Calculated band gap, ionisation energy and electron affinity of films with (100) faces that contain oxygen

We calculated the band gap, ionisation energy and electron affinity of 6 films with (100) faces that contain oxygen with r2SCAN, using GPAW. The results are collected in the table. Structural relaxation was done beforehand, with PBE.

| crystal | crystal structure | film | band gap (eV) | ionisation energy (eV) | electron affinity (eV) |
|---|---|---|---|---|---|
| HfGeO4(100) | Cmmm | 13.1 Å | 1.47 | 8.308 | 6.84 |
| GeO2(100) | rutile | 8.9 Å | 2.47 | 8.876 | 6.41 |
| Ga2O3(100) | C2/m | 18.2 Å | 2.60 | 7.417 | 4.82 |
| SiO2(100) | – | 8 Å, O at the surface | 5.44 | 9.097 | 3.66 |
| HfO2(100) | P4_2/nmc | 9.0 Å | 3.61 | 5.267 | 1.65 |
| BeO(100) | P4_2/mnm | 7.0 Å | 6.45 | 7.239 | 0.79 |

There is a tendency for the band gap to be smaller when the electron affinity is larger. One exception is SiO2(100). Its electron affinity is larger than that of HfO2(100) (3.66 eV against 1.65 eV), and still its band gap, at 5.44 eV, is larger than that of HfO2(100), at 3.61 eV. The electron affinity ranges from 0.79 eV for BeO(100) to 6.84 eV for HfGeO4(100).